### Results for point defects in crystals that contain silicon: gap between filled and empty levels, substitution energy and distance to the site's neighbours

The table below lists the gap between filled and empty levels, substitution energy and distance to the site's neighbours of 17 point defects in crystals that contain silicon, all calculated with r2SCAN+D3(BJ) in the unnamed code.

```
crystal     crystal structure                             defect  gap between filled and empty levels (eV)  substitution energy (eV)  mean distance to neighbours (Å)
CdSiAs2                 I-42d         Ge-doped, cell of 32 atoms                                      0.11                     1.353                           2.5020
ZnCu2SiS4              Pmn2_1         Cd-doped, cell of 32 atoms                                      1.78                     0.388                           2.5076
SiS2                     Ibam         Al-doped, cell of 48 atoms                                      0.00                     0.301                           2.2442
ZnCdSi2As4                I-4         Hg-doped, cell of 64 atoms                                      1.29                     0.876                           2.6172
BaSi2                  P4_332         Ge-doped, cell of 48 atoms                                      0.18                    -0.190                           2.5048
Si3N4                   I-43d         Ce-doped, cell of 56 atoms                                      1.79                     1.926                           2.1505
SiB3                     Imma         Bi-doped, cell of 64 atoms                                      0.00                     2.855                           2.1997
RuSi                    P2_13         Tc-doped, cell of 32 atoms                                      0.00                     0.356                           2.6820
Cd2SiGeO6                  R3         Bi-doped, cell of 40 atoms                                      0.00                     6.739                           2.1877
Si3SnO8                  Immm         In-doped, cell of 48 atoms                                      0.00                     2.631                           2.0416
In2Si2O7                Fd-3m          H-doped, cell of 44 atoms                                      0.00                     5.959                           2.0030
Mg2SiSnO6                  R3          B-doped, cell of 40 atoms                                      0.00                     4.596                           2.1696
Si2GeN4                  Imma          S-doped, cell of 28 atoms                                      0.00                     4.198                           2.2063
SiC                    P6_3mc         Be-doped, cell of 48 atoms                                      0.00                     3.969                           1.9057
HfSiC2                   P3m1          P-doped, cell of 36 atoms                                      0.00                    -0.747                           2.4078
ScSiSe3                     –  Tl-doped, sheet, cell of 40 atoms                                      0.62                     2.144                           2.6355
CdSiP2                  I-42d         Ge-doped, cell of 32 atoms                                      1.57                     0.508                           2.3175
```

As a rule, though not without exceptions, the crystals whose distance to the site's neighbours is larger have a lower substitution energy. Not every pair follows this pattern. Compare Tl-doped ScSiSe3 and Al-doped SiS2: Tl-doped ScSiSe3 has the larger distance to the site's neighbours, 2.6355 Å to 2.2442 Å, and still its substitution energy, 2.144 eV, is higher than the 0.301 eV of Al-doped SiS2. Compare Bi-doped SiB3 and Bi-doped Cd2SiGeO6. Their distance to the site's neighbours is very similar, 2.1997 Å against 2.1877 Å, while the substitution energy is 2.855 eV for Bi-doped SiB3 and 6.739 eV for Bi-doped Cd2SiGeO6. The defect energies in this report are for neutral defects, with atoms exchanged with the pure elements.